## Substitution energy, change in volume per atom and density of states near the Fermi level for point defects in crystals that contain tungsten

This table holds calculated substitution energy, change in volume per atom and density of states near the Fermi level for 12 point defects in crystals that contain tungsten. The calculations used PBE as implemented in VASP.

```
crystal    crystal structure                                                            defect  substitution energy (eV)  change in volume (%)  DOS within 0.4 eV of the Fermi level (states/eV per atom)
Nb2WCN2                 P3m1                                        Cl-doped, cell of 24 atoms                       4.1                 3.115                                                      0.234
ZrWC                    P3m1                                         Y-doped, cell of 27 atoms                       1.4                 1.019                                                      0.619
W2MoSi6                 C2/m                                        As-doped, cell of 27 atoms                       1.2                 0.964                                                      0.171
W2MoC3                 P-6m2                                         B-doped, cell of 24 atoms                       0.7                 0.716                                                      0.238
RuWO4                   Cmmm  F-doped, −2% biaxial strain in the (010) plane, cell of 24 atoms                       0.3                 0.110                                                      0.433
NbWSi4                  C2/m                                        Re-doped, cell of 36 atoms                       0.2                -1.088                                                      0.247
Ta2W                  P4/mmm                                         V-doped, cell of 24 atoms                       0.2                -1.003                                                      0.947
TiTa2WSi4               Pmm2                                        Mo-doped, cell of 32 atoms                      -0.1                -0.382                                                      0.486
IrWO4                   Cmmm                                        Mo-doped, cell of 24 atoms                      -0.1                -0.172                                                      0.326
W3MoN4                 P-6m2                                         C-doped, cell of 24 atoms                      -0.6                 0.035                                                      0.516
WSiC2                    R3m                                         N-doped, cell of 28 atoms                      -1.5                -0.687                                                      0.404
TiWPC                  P-6m2                                         O-doped, cell of 32 atoms                      -1.5                -1.663                                                      0.407
```

The largest change in volume per atom belongs to Cl-doped Nb2WCN2, at 3.115 %. The smallest change in volume per atom belongs to O-doped TiWPC, at -1.663 %. A larger change in volume per atom mostly goes with a higher substitution energy in this table. C-doped W3MoN4 has a larger change in volume per atom than Re-doped NbWSi4 (0.035 % against -1.088 %). Its substitution energy is nevertheless lower: -0.6 eV against 0.2 eV. Neutral defects only. The reference for exchanged atoms is the pure elements.